**Calculated Young's modulus, band gap, bulk modulus and formation energy of crystals of space group P-3m1 that contain oxygen**

The table lists the Young's modulus, band gap, bulk modulus and formation energy of 16 crystals of space group P-3m1 that contain oxygen, calculated with PBE in VASP.

| crystal | Young's modulus (GPa) | band gap (eV) | bulk modulus (GPa) | formation energy (eV/atom) |
|---|---|---|---|---|
| Mg3SeO2 | 120.5 | 0.000 | 101.58 | -1.916 |
| La2O3 | 99.7 | 3.854 | 114.27 | -3.447 |
| NaLiNb2O4 | 242.9 | 1.530 | 151.58 | -2.338 |
| NaLiV2O4 | 274.8 | 0.809 | 161.11 | -2.260 |
| HfAl2CdO6 | 170.5 | 1.814 | 171.55 | -2.600 |
| ScAlAg2O4 | 120.9 | 1.566 | 133.71 | -2.076 |
| Ba2SrO3 | 104.4 | 2.426 | 72.44 | -2.544 |
| ScGa2InO6 | 200.7 | 1.939 | 172.75 | -2.197 |
| ScIn3O6 | 134.4 | 1.098 | 146.15 | -1.959 |
| BaSr2Ti3O9 | 264.7 | 1.760 | 166.99 | -3.131 |
| Sr2MnSnO6 | 61.9 | 1.515 | 64.52 | -2.117 |
| BaSr2TiSn2O9 | 224.2 | 2.546 | 148.05 | -2.506 |
| LaYGa2O6 | 150.5 | 2.515 | 146.45 | -2.654 |
| AlInCu2O4 | 125.1 | 0.602 | 137.76 | -1.506 |
| NaLiTa2O4 | 255.6 | 1.607 | 158.50 | -2.297 |
| LaScAl2O6 | 178.7 | 3.504 | 164.93 | -3.105 |

Broadly, bulk modulus and Young's modulus rise together, so a higher bulk modulus usually means a higher Young's modulus. Compare HfAl2CdO6 and NaLiNb2O4: the bulk modulus is 171.55 GPa against 151.58 GPa, so higher for HfAl2CdO6, but the Young's modulus of HfAl2CdO6, 170.5 GPa, is lower than the 242.9 GPa of NaLiNb2O4. For the 4 crystals that contain strontium, the bulk modulus averages 113.00 GPa. For the others it averages 146.69 GPa.